## Computed Fermi velocities for a set of crystals of the CsCl type

Here we look at 14 crystals of the CsCl type. Their Fermi velocities, as listed below, are results of calculations with PW91, performed in FLEUR. The crystal structures used here had previously been relaxed with PBEsol. We should point out that the mean atomic mass is simply obtained from the formula and was not calculated.

| crystal | mean atomic mass (u) | mean Fermi velocity (×10⁵ m/s) |
|---|---|---|
| TiAu | 122.42 | 2.75 |
| AlRu | 64.03 | 5.57 |
| AlIr | 109.60 | 4.57 |
| VFe | 53.39 | 2.84 |
| BeAu | 102.99 | 12.81 |
| TiCo | 53.40 | 3.42 |
| TiNi | 53.28 | 3.45 |
| ZnNi | 62.04 | 4.84 |
| BaHg | 168.96 | 6.83 |
| CoRu | 80.00 | 3.30 |
| ScAg | 76.41 | 4.42 |
| MgRh | 63.61 | 6.13 |
| LiAu | 101.95 | 11.14 |
| CoOs | 124.58 | 3.11 |

If we compare Fermi velocity and mean atomic mass, no consistent pattern emerges in this set.